## Calculated minimum direct gap and mean nearest-neighbour distance of single layers

rev-vdW-DF2 calculations in VASP 6.6.1 give the minimum direct gap and mean nearest-neighbour distance of the 10 single layers listed here.

| crystal | minimum direct gap (eV) | mean nearest-neighbour distance (Å) |
|---|---|---|
| In2IBr | 1.95 | 3.1140 |
| InSnSbTe4 | 0.68 | 3.0362 |
| Sc4Te5Se | 0.45 | 2.8004 |
| InGeSbSe4 | 0.55 | 2.7390 |
| BiIO | 1.90 | 2.6984 |
| InSe | 1.57 | 2.6689 |
| AlTlBr4 | 3.09 | 2.6341 |
| BiBrO | 2.85 | 2.6235 |
| BiClO | 3.41 | 2.5722 |
| WMoO6 | 2.14 | 1.7872 |

BiClO has the largest minimum direct gap, 3.41 eV, and Sc4Te5Se the smallest, 0.45 eV. Crystals with a larger minimum direct gap mostly have a smaller mean nearest-neighbour distance. One exception is In2IBr. Its minimum direct gap is larger than that of InGeSbSe4, 1.95 eV against 0.55 eV, but its mean nearest-neighbour distance is larger, 3.1140 Å against 2.7390 Å. Averaged over the 3 crystals that contain selenium, the minimum direct gap is 0.86 eV, against 2.29 eV for the others.